# Band gap, elastic constant C44, effective electron mass and elastic constant C33 computed for crystals that contain bromine

What follows are calculated band gap, elastic constant C44, effective electron mass and elastic constant C33 for 6 crystals that contain bromine. I did the calculations in CP2K 2026.2 at the LDA level.

| crystal | structure | band gap (eV) | C44 (GPa) | electron mass (mₑ) | C33 (GPa) |
|---|---|---|---|---|---|
| Ca2PBr | P-6m2 | 1.32 | 19 | 0.7 | 132.3 |
| MoAsBr | R3m | 0.34 | 26 | 0.4 | 70.7 |
| KTlBr2 | P-3m1 | 2.95 | 16 | 0.3 | 36.6 |
| Ga2PBr | R3m | 1.05 | 6 | 0.4 | 36.0 |
| In2PBr | R3m | 1.09 | 5 | 0.2 | 32.6 |
| RbKIBr | R3m | 3.74 | 14 | 0.3 | 22.5 |

The spread in elastic constant C33 is set by Ca2PBr, at 132.3 GPa, and RbKIBr, at 22.5 GPa. Where the elastic constant C44 is higher, the elastic constant C33 is mostly higher as well. An exception I noticed is MoAsBr: its elastic constant C44 of 26 GPa is above the 19 GPa of Ca2PBr, but its elastic constant C33, 70.7 GPa, is lower than the 132.3 GPa I get for Ca2PBr. The band gaps here are from LDA, which usually gives smaller values than measurements.